Table of density of states near the Fermi level, mean nearest-neighbour distance, surface energy and maximum atomic spin moment for films that contain nickel

We calculated the density of states near the Fermi level, mean nearest-neighbour distance, surface energy and maximum atomic spin moment of 10 films that contain nickel with PBEsol. The runs were done in VASP. The table shows the results.

<table>
<tr><th>crystal</th><th>crystal structure</th><th>film</th><th>DOS within 0.2 eV of the Fermi level (states/eV per atom)</th><th>mean nearest-neighbour distance (Å)</th><th>surface energy (J/m²)</th><th>max. spin moment of an atom (μB)</th></tr>
<tr><td>NiPd3(001)</td><td>C2/c</td><td>8.8 Å</td><td>1.7</td><td>2.59</td><td>1.71</td><td>0.96</td></tr>
<tr><td>NiPd(110)</td><td>P4/mmm</td><td>9.4 Å</td><td>1.7</td><td>2.54</td><td>2.10</td><td>0.86</td></tr>
<tr><td>NiAg(110)</td><td>CsCl type</td><td>4.2 Å</td><td>1.7</td><td>2.53</td><td>1.41</td><td>0.50</td></tr>
<tr><td>Ni3Pd2(100)</td><td>C2/m</td><td>11.0 Å</td><td>1.6</td><td>2.49</td><td>2.24</td><td>0.82</td></tr>
<tr><td>FeNiPd(010)</td><td>Imm2</td><td>5.3 Å</td><td>1.2</td><td>2.48</td><td>2.44</td><td>3.05</td></tr>
<tr><td>Fe2Ni(110)</td><td>I4/mmm</td><td>8.6 Å</td><td>1.0</td><td>2.42</td><td>2.76</td><td>2.83</td></tr>
<tr><td>CoNiPd(110)</td><td>I4mm</td><td>9.2 Å</td><td>1.2</td><td>2.42</td><td>2.27</td><td>1.98</td></tr>
<tr><td>Co4NiPt2(100)</td><td>C2/m</td><td>8.5 Å</td><td>1.3</td><td>2.41</td><td>2.43</td><td>1.91</td></tr>
<tr><td>FeNi(11-20)</td><td>R-3m</td><td>7.4 Å</td><td>1.0</td><td>2.39</td><td>2.62</td><td>2.92</td></tr>
<tr><td>Co4Ni(001)</td><td>Immm</td><td>6.1 Å</td><td>1.1</td><td>2.36</td><td>2.92</td><td>1.79</td></tr>
</table>

The largest value of the surface energy is 2.92 J/m², for Co4Ni(001). The smallest is 1.41 J/m², for NiAg(110). The surface energy and the density of states near the Fermi level tend to move in opposite directions. A higher surface energy mostly goes with a lower density of states near the Fermi level. One exception is Co4Ni(001). It has a higher surface energy than FeNi(11-20) (2.92 J/m² against 2.62 J/m²), but a higher density of states near the Fermi level (1.1 states/eV per atom against 1.0 states/eV per atom). Split the table into the 3 crystals that contain iron and the rest. The mean surface energy is 2.61 J/m² for the first group and 2.15 J/m² for the second.